### The lattice parameter a and density of crystals of the CsCl type

Calculated with PBE+D3(BJ) in VASP, the lattice parameter a and density of 9 crystals of the CsCl type are set out below. Mean atomic masses are taken from the formulae and do not come from the calculations.

| crystal | a (Å) | density (g/cm³) | mean atomic mass (u) |
|---|---|---|---|
| RbBr | 4.1099 | 4.0 | 82.69 |
| MgTl | 3.6181 | 8.0 | 114.34 |
| CdAg | 3.3302 | 9.9 | 110.14 |
| GaF | 3.2133 | 4.4 | 44.36 |
| InRh | 3.2015 | 11.0 | 108.86 |
| AlRu | 2.9732 | 8.1 | 64.03 |
| ZnNi | 2.8542 | 8.9 | 62.04 |
| VMn | 2.8427 | 7.7 | 52.94 |
| CuO | 2.6082 | 7.4 | 39.77 |

The largest lattice parameter a in the table belongs to RbBr, at 4.1099 Å, and the smallest to CuO, at 2.6082 Å. Where the mean atomic mass is higher, the lattice parameter a is generally larger too. One departure from the tendency involves CdAg and RbBr. Although CdAg has the higher mean atomic mass of the two, at 110.14 u against 82.69 u, its lattice parameter a of 3.3302 Å is smaller than the 4.1099 Å of RbBr. The comparison of AlRu with GaF gives a further exception. The mean atomic mass is 64.03 u for AlRu and 44.36 u for GaF, so AlRu has the higher mean atomic mass, yet its lattice parameter a of 2.9732 Å is smaller than the value of 3.2133 Å for GaF.